PySCF 2.15.1 calculations with PBEsol+D3(BJ) provided the minimum direct gaps of the 6 crystals that contain caesium in the table. The structures used here had been relaxed previously with a separate method, PBEsol. Unlike the other columns, the mean atomic mass is obtained directly from the formula and not from the calculations.

```
crystal           structure  mean atomic mass (u)  minimum direct gap (eV)
CsCl              rock salt                  84.2                    4.913
CsKPb2Cl6            P4/mmm                  79.9                    1.698
CsPbBr3    cubic perovskite                 116.0                    1.571
Cs2PbCl6              Fm-3m                  76.2                    1.260
CsKSn2Cl6            P4/mmm                  62.2                    0.518
CsKGe2Cl6            P4/mmm                  53.0                    0.496
```

The minimum direct gap is largest for CsCl, at 4.913 eV, and smallest for CsKGe2Cl6, at 0.496 eV. The mean atomic mass and the minimum direct gap tend to increase together across the table. Although CsPbBr3 has a higher mean atomic mass than CsCl (116.0 u and 84.2 u), its minimum direct gap of 1.571 eV is smaller than the 4.913 eV of CsCl. The mean minimum direct gap is 0.904 eV for the 3 crystals that contain potassium and 2.581 eV for the rest.